## Calculated surface energy, mean nearest-neighbour distance and minimum direct gap of films with (11-20) faces

Listed below are 8 films with (11-20) faces with their surface energy, mean nearest-neighbour distance and minimum direct gap. All values were computed with PBEsol using SIESTA.

| crystal | crystal structure | film | surface energy (J/m²) | mean nearest-neighbour distance (Å) | minimum direct gap (eV) |
|---|---|---|---|---|---|
| Pb2SeS(11-20) | R-3m | 8.5 Å | 0.4 | 2.80 | 1.2 |
| InAlSb2(11-20) | R3m | 11.1 Å | 0.5 | 2.71 | 0.8 |
| CaIn2P2(11-20) | P6_3/mmc | 4.0 Å | 0.7 | 2.56 | 0.7 |
| LiInO2(11-20) | R-3m | 7.9 Å | 1.6 | 2.05 | 1.5 |
| PtTeSe(11-20) | P3m1 | 3.9 Å | 0.8 | 2.54 | 0.8 |
| LiAlO2(11-20) | R-3m | 7.0 Å | 2.5 | 1.89 | 3.2 |
| Bi(11-20) | R-3m | 6.9 Å | 0.5 | 2.95 | 0.4 |
| GaInP2(11-20) | P3m1 | 6.0 Å | 0.7 | 2.40 | 1.4 |

The surface energy ranges from 0.4 J/m² for Pb2SeS(11-20) to 2.5 J/m² for LiAlO2(11-20). Where the surface energy is higher, the mean nearest-neighbour distance is mostly smaller. PtTeSe(11-20) and GaInP2(11-20) depart from this. PtTeSe(11-20) has the higher surface energy (0.8 J/m² against 0.7 J/m²), yet its mean nearest-neighbour distance is larger (2.54 Å against 2.40 Å).